For 6 hydrogen-doped crystals, the density of states near the Fermi level and substitution energy were calculated with PBE in VASP and are given below.

| crystal | crystal structure | defect | DOS within 0.4 eV of the Fermi level (states/eV per atom) | substitution energy (eV) |
|---|---|---|---|---|
| SiC | Pmm2 | H-doped, +2.4% biaxial strain in the (010) plane, cell of 32 atoms | 0.2 | 1.98 |
| HfN | rock salt | H-doped, cell of 32 atoms | 0.3 | 2.76 |
| Hf4CN3 | Pm-3m | H-doped, cell of 32 atoms | 0.3 | 3.31 |
| LiTiO2 | P4/mmm | H-doped, cell of 32 atoms | 0.3 | 5.06 |
| CuO | P4_2/mmc | H-doped, cell of 32 atoms | 0.5 | 1.93 |
| CoNiO2 | R-3m | H-doped, cell of 28 atoms | 0.6 | 2.17 |

H-doped LiTiO2 has the highest substitution energy in the table (5.06 eV), and H-doped CuO has the lowest substitution energy (1.93 eV). There is no clear relation between substitution energy and density of states near the Fermi level in this table.